### Calculated formation energy, mean nearest-neighbour distance, band gap and density: crystals of space group P-42_1m

For 7 crystals of space group P-42_1m, we calculated the formation energy, mean nearest-neighbour distance, band gap and density with PBEsol, using GPAW. The results are collected in the table.

<table>
<tr><th>crystal</th><th>formation energy (eV/atom)</th><th>mean nearest-neighbour distance (Å)</th><th>band gap (eV)</th><th>density (g/cm³)</th></tr>
<tr><td>MgTe3</td><td>−0.2282</td><td>2.8506</td><td>0.428</td><td>5.190</td></tr>
<tr><td>HfTiO4</td><td>−3.2771</td><td>1.9731</td><td>2.344</td><td>7.015</td></tr>
<tr><td>VAlO4</td><td>−2.4538</td><td>1.8024</td><td>0.764</td><td>4.069</td></tr>
<tr><td>NbWO4</td><td>−2.2991</td><td>1.9925</td><td>0.000</td><td>8.313</td></tr>
<tr><td>NbAlO4</td><td>−2.7601</td><td>1.8852</td><td>2.710</td><td>4.826</td></tr>
<tr><td>TaAlO4</td><td>−2.8426</td><td>1.8948</td><td>3.467</td><td>7.077</td></tr>
<tr><td>TiVO4</td><td>−2.7088</td><td>1.9011</td><td>0.000</td><td>4.473</td></tr>
</table>

- Look at the series VAlO4 0.764 eV, NbAlO4 2.710 eV, TaAlO4 3.467 eV. One element goes down its group from left to right, and the band gap increases every time.
- Crystals with a higher formation energy tend to have a smaller band gap.
- Not every pair fits. Take MgTe3 (formation energy −0.2282 eV/atom, band gap 0.428 eV) and TiVO4 (formation energy −2.7088 eV/atom, band gap 0.000 eV): MgTe3 has the higher formation energy, yet its band gap is larger.
- NbAlO4 and TiVO4 have nearly the same formation energy (−2.7601 eV/atom and −2.7088 eV/atom), but their band gap differs clearly: 2.710 eV against 0.000 eV.
- Averaged over the 3 crystals that contain aluminium, the band gap comes to 2.314 eV. The other crystals average 0.693 eV.